We calculate the mean nearest-neighbour distance, density and formation energy of 9 crystals of four elements. We use PBEsol and run the calculations in VASP. The table below shows the results. The column of mean atomic mass needs no calculation. The formula determines it.

```
crystal	structure	mean nearest-neighbour distance (Å)	mean atomic mass (u)	density (g/cm³)	formation energy (eV/atom)
Y2Sc2AlN5	R-3m	2.25	36.47	5.116	-1.7496
ZrTi2VSi8	Pmm2	2.50	38.55	4.497	-0.6074
Al5Ga3As4N4	Cm	1.96	43.74	4.398	-0.2520
V2GaNiN	P4/mmm	2.07	48.86	7.164	-0.6277
Al4NiCu2Rh	Pmm2	2.52	49.58	6.477	-0.5543
TiZnCu2Se4	I-42m	2.40	69.53	5.372	-0.5513
Ta2V2WC5	R-3m	2.14	70.77	11.772	-0.4074
Ga2BSb2As	Imm2	2.33	78.12	5.702	0.1101
CaHfAl5Sb5	Cm	2.81	80.19	5.855	-0.1632
```

The table shows a trend. The mean atomic mass is usually higher in crystals whose formation energy is higher. An exception is Al5Ga3As4N4 against Al4NiCu2Rh. Its formation energy is higher (−0.2520 eV/atom against −0.5543 eV/atom), yet its mean atomic mass is lower (43.74 u against 49.58 u).